Calculated density, bulk modulus, Young's modulus and formation energy for crystals of space group R32

The table lists density, bulk modulus, Young's modulus and formation energy for 16 crystals of space group R32. We compute every value with SevenNet-l3i5, running SevenNet.

<table>
<tr><th>crystal</th><th>density (g/cm³)</th><th>bulk modulus (GPa)</th><th>Young's modulus (GPa)</th><th>formation energy (eV/atom)</th></tr>
<tr><td>IrRu5</td><td>13.75</td><td>317.4</td><td>254.0</td><td>-0.031</td></tr>
<tr><td>PtRu5</td><td>13.62</td><td>287.0</td><td>198.4</td><td>0.009</td></tr>
<tr><td>Nb3V3As2</td><td>7.82</td><td>211.8</td><td>216.4</td><td>-0.340</td></tr>
<tr><td>Nb3Ga2W3</td><td>12.14</td><td>199.7</td><td>178.4</td><td>-0.136</td></tr>
<tr><td>ScGaO3</td><td>4.90</td><td>181.4</td><td>196.7</td><td>-2.633</td></tr>
<tr><td>Sc3AlO6</td><td>3.85</td><td>180.8</td><td>216.5</td><td>-3.352</td></tr>
<tr><td>HgSiO3</td><td>8.37</td><td>168.1</td><td>57.5</td><td>-1.372</td></tr>
<tr><td>Hf3Mo3Sn2</td><td>11.64</td><td>145.7</td><td>124.7</td><td>-0.220</td></tr>
<tr><td>LaIn3B4O12</td><td>5.00</td><td>139.6</td><td>85.4</td><td>-2.300</td></tr>
<tr><td>NaLiTa2O6</td><td>6.97</td><td>134.2</td><td>199.4</td><td>-2.656</td></tr>
<tr><td>Ni6BiSb5</td><td>9.05</td><td>105.7</td><td>106.2</td><td>-0.241</td></tr>
<tr><td>Cr6As5P</td><td>6.33</td><td>93.6</td><td>127.3</td><td>-0.271</td></tr>
<tr><td>Ni6Bi5Sb</td><td>10.85</td><td>91.2</td><td>92.4</td><td>-0.075</td></tr>
<tr><td>LiBiO3</td><td>7.07</td><td>89.4</td><td>113.0</td><td>-1.202</td></tr>
<tr><td>AlInS3</td><td>3.91</td><td>83.7</td><td>76.7</td><td>-0.752</td></tr>
<tr><td>Li5Bi</td><td>3.32</td><td>22.9</td><td>22.6</td><td>-0.315</td></tr>
</table>

Young's modulus and bulk modulus tend to move together here: a higher Young's modulus usually comes with a higher bulk modulus. Cr6As5P breaks this: its Young's modulus is 127.3 GPa against 57.5 GPa for HgSiO3, so it has the higher Young's modulus, yet its bulk modulus of 93.6 GPa is lower than the 168.1 GPa of HgSiO3. For PtRu5 we find a Young's modulus of 198.4 GPa and a bulk modulus of 287.0 GPa. For NaLiTa2O6 the Young's modulus is about the same, 199.4 GPa, but the bulk modulus is clearly different, 134.2 GPa. IrRu5 has the highest Young's modulus in the table, 254.0 GPa, and Li5Bi has the lowest, 22.6 GPa. Group the 4 crystals that contain bismuth together, and their mean Young's modulus comes to 83.5 GPa. The rest come to 160.9 GPa.